Consider 8 point defects in crystals that contain tin. For each of them, defect formation energy and maximum shift of a host atom were calculated with PBEsol, using VASP, and the results are collected in the table.

<table>
<tr><th>crystal</th><th>crystal structure</th><th>defect</th><th>defect formation energy (eV)</th><th>max. shift of a host atom (Å)</th></tr>
<tr><td>Mg2SiSnN4</td><td>I-4</td><td>Sn interstitial, cell of 33 atoms</td><td>7.754</td><td>1.658</td></tr>
<tr><td>SnC</td><td>zinc blende</td><td>C-on-Sn antisite, cell of 32 atoms</td><td>5.146</td><td>0.491</td></tr>
<tr><td>ZnSnO3</td><td>R32</td><td>Li interstitial, cell of 41 atoms</td><td>-0.778</td><td>0.482</td></tr>
<tr><td>Ge3Sn2Te2Se3</td><td>Cm</td><td>Ge vacancy (site 1 of 3), cell of 29 atoms</td><td>0.496</td><td>0.245</td></tr>
<tr><td>SnPb3Se4</td><td>Pm-3m</td><td>Sn vacancy, cell of 31 atoms</td><td>1.525</td><td>0.183</td></tr>
<tr><td>HfSnO4</td><td>Cmmm</td><td>Hf vacancy, cell of 23 atoms</td><td>17.573</td><td>0.170</td></tr>
<tr><td>SiGe2SnO8</td><td>Cmmm</td><td>Ge vacancy, cell of 23 atoms</td><td>10.978</td><td>0.157</td></tr>
<tr><td>Si4GeSnN8</td><td>Pm</td><td>Ge-on-Si antisite (site 1 of 4), cell of 28 atoms</td><td>2.188</td><td>0.090</td></tr>
</table>

Of all entries, the Sn interstitial in Mg2SiSnN4 shows the largest maximum shift of a host atom (1.658 Å), while the Ge-on-Si antisite in Si4GeSnN8 shows the smallest (0.090 Å). For this set, knowing maximum shift of a host atom tells us little about defect formation energy. We treat the defects as neutral and take their energies for exchange of atoms with the pure elements.